## Table of band gaps for crystals of space group I-4m2 that contain sulfur

The table below gives the band gaps of 9 crystals of space group I-4m2 that contain sulfur, calculated with PBE in VASP 6.6.1. Mean atomic masses are taken from the formulae and do not come from the calculations.

| crystal | mean atomic mass (u) | band gap (eV) |
|---|---|---|
| MgCd2S3 | 57.6 | 1.66 |
| KMg2AsS | 38.9 | 1.03 |
| Zn5TeS4 | 58.3 | 0.94 |
| Cd5Se3S2 | 86.3 | 0.65 |
| Cd5TeS4 | 81.8 | 0.43 |
| Pb4TeSeS2 | 137.4 | 0.24 |
| Hg5Se3S2 | 130.4 | 0.00 |
| Ge4TeSeS2 | 70.2 | 0.00 |
| Sn4TeSeS2 | 93.2 | 0.00 |

For the 5 crystals that contain selenium, the band gap averages 0.18 eV. The remaining entries average 1.01 eV. The band gaps and mean atomic masses broadly run in opposite directions: crystals with a larger band gap mostly show a lower mean atomic mass. The tendency does not hold for Cd5Se3S2 and Ge4TeSeS2. Here the crystal with the larger band gap, Cd5Se3S2 (0.65 eV against 0.00 eV), has the higher mean atomic mass (86.3 u against 70.2 u).